We calculated the mean nearest-neighbour distance and formation energy of 15 crystals that contain manganese with LDA, using VASP. The table shows the results.

| crystal | structure | mean nearest-neighbour distance (Å) | formation energy (eV/atom) |
|---|---|---|---|
| Mn2MoSnO7 | Cm | 1.884 | -1.788 |
| MnAuC2O6 | R-3 | 1.469 | -1.268 |
| Sr2TiMnSe6 | Fm-3m | 2.597 | -1.057 |
| Zr12MnCoTe4 | P-62m | 2.762 | -0.617 |
| Zr6MnTe2 | P-62m | 2.768 | -0.568 |
| MnSi | P2_13 | 2.244 | -0.551 |
| MnSe2 | Pa-3 | 2.379 | -0.366 |
| MnNi2Sn | Heusler | 2.552 | -0.093 |
| MnFeCo3Pt3 | Pmmm | 2.522 | -0.059 |
| MnFe2CoNi8 | Pmmm | 2.425 | -0.040 |
| MnFeCo6 | P4/mmm | 2.388 | -0.002 |
| MnFe3 | P4/mmm | 2.378 | 0.047 |
| Mn2Al2SnPb | P4mm | 2.575 | 0.056 |
| Mn5Mo3 | P4/mmm | 2.498 | 0.154 |
| MnRu3B2C2 | P-6m2 | 1.955 | 0.182 |

No clear connection between the mean nearest-neighbour distance and the formation energy can be seen in this table. The mean nearest-neighbour distance ranges from 1.469 Å for MnAuC2O6 to 2.768 Å for Zr6MnTe2.

Some of the crystals considered here exist only on paper, and the calculations do not show whether all of them can be made.